## Density of states at the Fermi level, elastic constant C12 and Debye temperature computed for a set of crystals with the fcc structure

Computed values of the density of states at the Fermi level, elastic constant C12 and Debye temperature are given for 7 crystals with the fcc structure. We used LDA within GPAW.

| crystal | DOS at the Fermi level (states/eV per atom) | C12 (GPa) | elastic Debye temperature (K) |
|---|---|---|---|
| Ru | 1.02 | 262 | 576.5 |
| Ni | 1.64 | 207 | 534.6 |
| Ir | 0.88 | 272 | 455.2 |
| Cu | 0.29 | 166 | 387.8 |
| Pd | 2.30 | 206 | 301.6 |
| Ag | 0.26 | 125 | 243.8 |
| Au | 0.28 | 184 | 153.8 |

Among these crystals, the elastic constant C12 is highest for Ir (272 GPa). It is lowest for Ag (125 GPa). Crystals with a higher Debye temperature tend to have a higher elastic constant C12. The trend is not strict. Ru and Ir run against this trend. Ru has the higher Debye temperature (576.5 K against 455.2 K). Yet its elastic constant C12 is lower (262 GPa against 272 GPa).